## Comparing transverse speed of sound and minimum optical phonon frequency across crystals that contain zinc

For 10 crystals that contain zinc, the transverse speed of sound and minimum optical phonon frequency were calculated with LDA. The calculations were done in Quantum ESPRESSO 7.5. The table shows the results.

| crystal | structure | transverse speed of sound (km/s) | min. optical phonon at Γ (cm⁻¹) |
|---|---|---|---|
| Mg3ZnO4 | P4/mmm | 5.08 | 147.3 |
| ZnO | P4_2/mnm | 2.47 | 44.1 |
| Zn4WO7 | F-43m | 2.39 | 69.7 |
| Zn4TeSe2S | Amm2 | 2.36 | 44.1 |
| MgZn2Se3 | P3m1 | 2.22 | 44.5 |
| Zn4Te3Se | P-43m | 2.14 | 56.9 |
| ZnCd2HgS4 | P-4m2 | 1.91 | 26.0 |
| ZnCd2Te2Se | P3m1 | 1.65 | 26.3 |
| ZnCd2HgTe4 | P-4m2 | 1.60 | 22.2 |
| ZnHg2Te3 | I-4m2 | 1.51 | 22.1 |

- Most crystals with a higher transverse speed of sound also show a higher minimum optical phonon frequency. This does not have to hold for every pair.
- One exception can be seen when ZnO is compared with Zn4Te3Se. ZnO has the higher transverse speed of sound, 2.47 km/s against 2.14 km/s. But its minimum optical phonon frequency is lower, 44.1 cm⁻¹ against 56.9 cm⁻¹.
- The highest minimum optical phonon frequency in the table belongs to Mg3ZnO4 (147.3 cm⁻¹). The lowest minimum optical phonon frequency belongs to ZnHg2Te3 (22.1 cm⁻¹).
- A mean minimum optical phonon frequency of 87.0 cm⁻¹ is found for the 3 crystals that contain oxygen. The remaining crystals give a mean of 34.6 cm⁻¹.

Calculations of this kind do not show whether all of these crystals can be made. Some of them exist only on paper.